The density and mean nearest-neighbour distance of 13 crystals that contain tin were calculated with PET-OMat-S+D3(BJ) in UPET and are gathered in the table that follows.

| crystal | density (g/cm³) | mean nearest-neighbour distance (Å) |
|---|---|---|
| Mg2SnBr6 (C2/m) | 4.1 | 2.7188 |
| SnO (Cmce) | 6.6 | 2.1653 |
| CoCu2SnS4 (Fmm2) | 4.7 | 2.2758 |
| Cd2GeSnP4 (Aem2) | 4.7 | 2.3937 |
| GeSn3O8 (C2/m) | 6.6 | 1.9809 |
| Si4SnC5 (R3m) | 4.3 | 1.8974 |
| SnBr4 (P-43m) | 3.9 | 2.4747 |
| Sn3PbO4 (Amm2) | 7.3 | 2.2231 |
| Sn2SeS3 (Pmc2_1) | 4.9 | 2.6049 |
| TiPtSn (half-Heusler) | 10.3 | 2.6688 |
| TiNiSn (half-Heusler) | 7.4 | 2.5424 |
| SiGe7Sn2C10 (C2) | 5.9 | 1.9819 |
| Sn3Se4S2 (P3m1) | 5.5 | 2.6763 |

No consistent pattern links the mean nearest-neighbour distance to the density among these crystals. At 2.7188 Å, the mean nearest-neighbour distance of Mg2SnBr6 is the largest listed, whereas that of Si4SnC5, at 1.8974 Å, is the smallest. Calculations of this kind do not show whether all of these crystals can actually be made, and some of them exist only on paper.